This table covers 6 elemental crystals. For each crystal it gives the density of states near the Fermi level, maximum atomic spin moment and degree of spin polarisation near the Fermi level. The values come from calculations with WC in FLEUR. The crystal structures were relaxed beforehand with LDA.

| crystal | DOS within 0.2 eV of the Fermi level (states/eV per atom) | max. spin moment of an atom (μB) | degree of spin polarisation (%) |
|---|---|---|---|
| Fe (bcc) | 0.9 | 2.05 | 39 |
| Co (Fd-3m) | 1.3 | 1.76 | 60 |
| Co (bcc) | 1.4 | 1.73 | 80 |
| Co (fcc) | 1.1 | 1.61 | 69 |
| Ni (hcp) | 1.9 | 0.64 | 82 |
| Ni (I4/mmm) | 1.3 | 0.61 | 61 |

Crystals with a higher degree of spin polarisation near the Fermi level mostly have a higher density of states near the Fermi level as well. Not every pair follows the trend. For Co (fcc), the degree of spin polarisation near the Fermi level is 69 % and the density of states near the Fermi level is 1.1 states/eV per atom. For Co (Fd-3m), they are 60 % and 1.3 states/eV per atom. So Co (fcc) has the higher degree of spin polarisation near the Fermi level but the lower density of states near the Fermi level. Ni (hcp) has the highest degree of spin polarisation near the Fermi level, with 82 %. Fe has the lowest, with 39 %.